This table lists the formation energy, Young's modulus and bulk modulus of 8 crystals that contain carbon. All values were calculated with MACE-MPA-0 in MACE 0.3.16.

```
crystal,structure,formation energy (eV/atom),Young's modulus (GPa),bulk modulus (GPa)
ZrAlSiC,P4/mmm,0.1665,95.81,113
AlInCO,P6_3mc,-0.6377,174.57,162
Cd2Co3Ni3C2,Pmmm,0.0971,176.36,163
Hf4CN,I-4m2,-0.9659,231.08,170
HfTiWC2,R3m,-0.5831,252.57,230
Nb6CN2,P-31c,-0.7437,247.14,252
HfTi2C3,P-3m1,-0.8806,455.43,253
TiMo3C3N,P3m1,-0.1759,310.41,330
```

As a rule, the Young's modulus is higher where the bulk modulus is higher. This is a tendency, not a strict law. Compare Nb6CN2 with HfTiWC2. Although Nb6CN2 has the higher bulk modulus (252 GPa, against 230 GPa), its Young's modulus of 247.14 GPa is lower than the 252.57 GPa of HfTiWC2.